Electron affinity, minimum direct gap and ionisation energy of films with (11-20) faces, a worked exercise

For this exercise we take 14 films with (11-20) faces and tabulate their electron affinity, minimum direct gap and ionisation energy. Every value was calculated with PBE0@PBE, using GPAW. It should be borne in mind that the atomic positions and cell shapes come from a prior relaxation with r2SCAN.

```
crystal          crystal structure    film  electron affinity (eV)  minimum direct gap (eV)  ionisation energy (eV)
HfSiC2(11-20)                  R3m   9.9 Å                    2.32                    2.406                     4.5
KBiS2(11-20)                  R-3m   8.2 Å                    1.82                    3.452                     5.2
CaCd2P2(11-20)               P-3m1   4.3 Å                    2.96                    2.433                     5.4
KInS2(11-20)                  R-3m   5.9 Å                    2.25                    3.460                     5.7
GaAs(11-20)               wurtzite  10.2 Å                    3.27                    2.601                     5.8
Al2InBP4(11-20)               P3m1   5.6 Å                    4.16                    1.891                     5.9
GaInP2(11-20)                  R3m   6.0 Å                    4.20                    2.055                     6.1
Al2GaAs3(11-20)               P3m1   4.0 Å                    3.05                    3.368                     6.3
Al2InP3(11-20)                P3m1   6.0 Å                    4.35                    2.048                     6.4
Cd2TeSe(11-20)                P3m1   8.9 Å                    3.57                    2.866                     6.4
MgTe(11-20)               wurtzite  13.7 Å                    2.64                    4.077                     6.7
MgCdSeS(11-20)                P3m1  12.5 Å                    3.42                    3.442                     6.9
MgBeSe2(11-20)                P3m1   7.8 Å                    2.26                    4.708                     7.0
RbBrO3(11-20)                  R3m  12.3 Å                    1.60                    6.442                     8.0
```

Crystals with a larger electron affinity tend, on the whole, to have a smaller minimum direct gap. Compare MgCdSeS(11-20) with HfSiC2(11-20): MgCdSeS(11-20) has the larger electron affinity, 3.42 eV as against 2.32 eV, and yet its minimum direct gap (3.442 eV) is larger than that of HfSiC2(11-20) (2.406 eV). Looking down the minimum direct gap column, the values run from 1.891 eV for Al2InBP4(11-20) up to 6.442 eV for RbBrO3(11-20).